Computed volume per atom and Young's modulus of crystals with the fluorite structure

For 9 crystals with the fluorite structure, PBE calculations in VASP yield the volume per atom and Young's modulus shown in the table.

| crystal | volume per atom (Å³) | Young's modulus (GPa) |
|---|---|---|
| CrH2 | 5.775 | 254 |
| CeO2 | 13.592 | 187 |
| NiSi2 | 13.482 | 128 |
| CaH2 | 13.347 | 77 |
| NiPt2 | 15.952 | 47 |
| HgF2 | 15.040 | 34 |
| NiCu2 | 13.810 | 28 |
| SrI2 | 43.784 | 18 |
| CoCu2 | 14.124 | 12 |

The volume per atom and the Young's modulus mostly move in opposite directions across the table. The trend fails for CeO2 against CaH2: CeO2 leads in volume per atom (13.592 Å³ against 13.347 Å³), but its Young's modulus is higher (187 GPa against 77 GPa). The pair of NiPt2 and NiCu2 likewise runs against the trend. Although NiPt2 has a larger volume per atom (15.952 Å³, against 13.810 Å³), its Young's modulus is higher, at 47 GPa compared with 28 GPa for NiCu2. Similar volumes per atom, 13.592 Å³ for CeO2 and 13.810 Å³ for NiCu2, go with distinct Young's moduli, 187 GPa and 28 GPa. The Young's modulus ranges from 12 GPa for CoCu2 up to 254 GPa for CrH2. With PBE, volumes usually run slightly above measured values, so densities run slightly low.